# Point defects in crystals that contain calcium: density of states near the Fermi level and distance to the site's neighbours

The table lists the density of states near the Fermi level and distance to the site's neighbours of 12 point defects in crystals that contain calcium, calculated with PBEsol in Quantum ESPRESSO.

```
crystal   crystal structure                                           defect  DOS within 0.4 eV of the Fermi level (states/eV per atom)  mean distance to neighbours (Å)
CaIr2           cubic Laves                       Ni-doped, cell of 24 atoms                                                      0.856                           2.6110
CaMg2              P6_3/mmc                       Hf-doped, cell of 36 atoms                                                      0.720                           3.5261
CaFe2As2             I4/mmm                       Ge-doped, cell of 25 atoms                                                      0.656                           2.3087
CaPd2           cubic Laves                                         12.5% Hf                                                      0.556                           3.1287
Ca3AuN                Pm-3m                                          14.3% C                                                      0.540                           2.4417
CaAl2           cubic Laves                       Si-doped, cell of 24 atoms                                                      0.483                           2.7900
CaPdPb                P-62m                                         16.7% Au                                                      0.453                           3.0000
CaSi                   Cmcm                        Y-doped, cell of 32 atoms                                                      0.451                           3.4071
CaIn2                  Cmcm  25% Pb, +1% biaxial strain in the (10-10) plane                                                      0.408                           3.3238
CaN2                 I4/mmm                                            25% C                                                      0.352                           1.2265
Ca2Ge2Sn             P4/mbm                                           25% Sb                                                      0.348                           2.6629
Ca2N                   R-3m                                          8.33% C                                                      0.343                           2.4529
```

The density of states near the Fermi level does not follow the distance to the site's neighbours in any clear way here.